**Point defects in crystals that contain sulfur: distance to the site's neighbours and change in volume per atom**

Here we look at 12 point defects in crystals that contain sulfur. Their distance to the site's neighbours and change in volume per atom were calculated in VASP with PBEsol, and the table below shows the results.

| crystal | crystal structure | defect | mean distance to neighbours (Å) | change in volume (%) |
|---|---|---|---|---|
| Co2NiS4 | spinel | Ga-doped, cell of 28 atoms | 2.281 | 2.9 |
| ZnCdSeS | Pmm2 | Al-doped, cell of 32 atoms | 2.367 | -0.1 |
| CaSO4 | Cmcm | 25% Y | 2.455 | 0.8 |
| Al2PbS4 | Cccm | Cd-doped, cell of 28 atoms | 2.516 | 0.3 |
| Zn2TeS | R3m | 25% Ga | 2.519 | 3.9 |
| Al2CdS4 | spinel | 6.25% As | 2.526 | 1.2 |
| CdSnS3 | R32 | Hf-doped, cell of 30 atoms | 2.540 | -0.4 |
| Zn4SeS3 | Pm | 16.7% Cl | 2.548 | 3.7 |
| In2CS | R3m | 14.3% As | 2.622 | 4.3 |
| Sb4AsPS4 | Cm | Cl-doped, cell of 30 atoms | 2.877 | 0.0 |
| ZnHgS2 | P2 | 8.33% I | 2.913 | 3.7 |
| Pb4Se3S | Pm-3m | In-doped, cell of 32 atoms | 2.949 | -0.9 |

Knowing the distance to the site's neighbours of a crystal here tells you little about its change in volume per atom, since the two show no clear connection.